## Calculated Poisson's ratio and bulk modulus of crystals of space group Cm

Each row gives the Poisson's ratio and bulk modulus of one of 11 crystals of space group Cm, as calculated with PET-OMat-S in UPET 0.3.1.

| crystal | Poisson's ratio | bulk modulus (GPa) |
|---|---|---|
| Ca4I5Br3 | 0.220 | 10.10 |
| Mg6Te4SeS | 0.235 | 50.86 |
| ZrCr4Mo3N8 | 0.235 | 274.02 |
| Ga5InSb3P3 | 0.246 | 53.13 |
| Al2GaB3N6 | 0.258 | 236.88 |
| Ta5VC2N4 | 0.260 | 292.47 |
| Al6Sb3AsP2 | 0.269 | 58.39 |
| Zn2Pb3Se2S3 | 0.334 | 31.21 |
| NiCuRu2 | 0.347 | 223.30 |
| Co2NiRuSi8 | 0.383 | 154.64 |
| Mn2ZnCd3O6 | 0.388 | 99.51 |

The highest bulk modulus in the table belongs to Ta5VC2N4 (292.47 GPa), the lowest to Ca4I5Br3 (10.10 GPa). In this table, bulk modulus and Poisson's ratio show no clear relation. The 3 crystals that contain nitrogen have a mean bulk modulus of 267.79 GPa, the others one of 85.14 GPa.